Project table of films with (11-20) faces that contain carbon with mean nearest-neighbour distance, ionisation energy, surface energy and electron affinity

What follows are 7 films with (11-20) faces that contain carbon with their mean nearest-neighbour distance, ionisation energy, surface energy and electron affinity. Every value comes from our own PBEsol calculations in the unnamed code.

```
crystal            crystal structure    film  mean nearest-neighbour distance (Å)  ionisation energy (eV)  surface energy (J/m²)  electron affinity (eV)
CdCN2(11-20)                    R-3m  12.3 Å                                1.494                     5.0                  0.483                   2.774
SiC2(11-20)                     P3m1   8.8 Å                                1.665                     5.0                  2.218                   4.894
Si3Ge4C(11-20)                   R3m   3.7 Å                                2.169                     4.9                  0.634                   4.320
Si3Ge2SnC2(11-20)               P3m1   7.2 Å                                2.076                     4.8                  0.840                   4.476
NbSiC2(11-20)                    R3m   6.4 Å                                1.887                     4.2                  1.932                   4.105
VTl2CS(11-20)                  P-6m2   3.5 Å                                2.281                     3.6                  0.683                   3.273
GeSnPb3C3(11-20)                P3m1   9.9 Å                                2.274                     4.6                  0.850                   4.547
```

Where the mean nearest-neighbour distance is larger, the ionisation energy is usually lower. Take Si3Ge4C(11-20) (mean nearest-neighbour distance 2.169 Å, ionisation energy 4.9 eV) and NbSiC2(11-20) (mean nearest-neighbour distance 1.887 Å, ionisation energy 4.2 eV). The first has the larger mean nearest-neighbour distance, but its ionisation energy is higher, which goes against the trend. Although VTl2CS(11-20) and GeSnPb3C3(11-20) are close in mean nearest-neighbour distance (2.281 Å and 2.274 Å), they are well apart in ionisation energy (3.6 eV and 4.6 eV).